**Computed band gaps of crystals that contain selenium**

The band gaps in the following table were computed in GPAW 26.7.0 with LDA, for 6 crystals that contain selenium. The crystal structures were relaxed beforehand with a different method, r2SCAN+rVV10. Unlike the other columns, the mean atomic mass was not calculated but taken from the formula.

```
crystal     structure  mean atomic mass (u)  band gap (eV)
PtSnSe4          P2/m                   105          0.274
Mo4Te4Se3S         Pm                    97          0.347
MoSnSe2S2        P3m1                    73          0.000
Cd2SeS         P4/mmm                    84          0.000
Mo4Te7Se         P3m1                   113          0.394
Hf2TiSe4S2      P-3m1                    87          0.000
```

The 3 crystals that contain molybdenum have a mean band gap of 0.247 eV, the others one of 0.091 eV. Looking down the columns, the crystals with the larger band gap usually also have the higher mean atomic mass. Compare Mo4Te4Se3S and PtSnSe4: the band gap is larger for Mo4Te4Se3S (0.347 eV, against 0.274 eV), but the mean atomic mass is lower (97 u, against 105 u).